## Computed mean nearest-neighbour distance, density and formation energy in crystals that contain antimony

Here we consider 7 crystals that contain antimony and report their mean nearest-neighbour distance, density and formation energy, which were calculated at the r2SCAN level with VASP 6.6.1. Unlike the other columns, the mean atomic mass is fixed by the formula and needs no calculation.

| crystal | structure | mean nearest-neighbour distance (Å) | mean atomic mass (u) | density (g/cm³) | formation energy (eV/atom) |
|---|---|---|---|---|---|
| Al4Sb3As | Pm-3m | 2.8143 | 69 | 5.104 | 0.0225 |
| Si3Sb4 | P6_3/m | 2.6264 | 82 | 4.178 | 0.4292 |
| Ga2InSbAs2 | I-4m2 | 2.5471 | 88 | 5.457 | -0.3326 |
| InSb | rock salt | 3.0433 | 118 | 6.969 | -0.0479 |
| HfGeSn2Sb4 | Cm | 2.7184 | 122 | 5.650 | 0.2131 |
| TaNbSb2 | Cm | 2.7908 | 129 | 10.134 | -0.1033 |
| Ag2AuSb | P3m1 | 2.9131 | 134 | 11.160 | 0.1636 |

Among these crystals, Ag2AuSb has the highest density, at 11.160 g/cm³, while Si3Sb4 has the lowest, at 4.178 g/cm³. On the whole, the mean atomic mass is higher where the density is higher, although the trend is not strict. Among the departures from this tendency is Al4Sb3As. Its density of 5.104 g/cm³ exceeds the 4.178 g/cm³ of Si3Sb4, whereas its mean atomic mass (69 u) is lower than the 82 u found for Si3Sb4. Although the atoms of Si3Sb4 are heavier, it is the less dense of the two because they take up more room, with a volume per atom of 32.43 Å³ against 22.29 Å³ for Al4Sb3As. Since density is the mean atomic mass divided by the volume per atom, this larger volume accounts for the result.